Density of states near the Fermi level, lattice parameter c, volume per atom and Fermi velocity of crystals of the WC type

Below are calculated density of states near the Fermi level, lattice parameter c, volume per atom and Fermi velocity for 8 crystals of the WC type. Method: LDA, program: CP2K.

| crystal | DOS within 0.2 eV of the Fermi level (states/eV per atom) | c (Å) | volume per atom (Å³) | mean Fermi velocity (×10⁵ m/s) |
|---|---|---|---|---|
| MoSb | 0.48 | 3.55 | 19.094 | 5.21 |
| GaN | 0.28 | 2.65 | 9.823 | 5.03 |
| PbSb | 0.53 | 5.78 | 27.488 | 11.72 |
| PbBi | 0.53 | 5.89 | 29.303 | 11.88 |
| PbAs | 0.55 | 5.23 | 23.507 | 9.88 |
| BN | 0.21 | 2.21 | 5.702 | 8.83 |
| FeCo | 1.66 | 3.84 | 9.631 | 2.65 |
| MoB | 0.89 | 2.96 | 10.955 | 4.31 |

The lattice parameter c runs from 2.21 Å for BN up to 5.89 Å for PbBi. Volume per atom and lattice parameter c tend to move together here. The crystals with a larger volume per atom mostly show a larger lattice parameter c.

MoB and FeCo go against this. MoB has the larger volume per atom of the two (10.955 Å³ against 9.631 Å³), yet its lattice parameter c is smaller: 2.96 Å against 3.84 Å. With only one element changing down its group, the lattice parameter c goes up step by step: PbAs 5.23 Å, PbSb 5.78 Å, PbBi 5.89 Å. 3 of the crystals contain lead. Their lattice parameter c averages 5.63 Å, while the others come to 3.04 Å.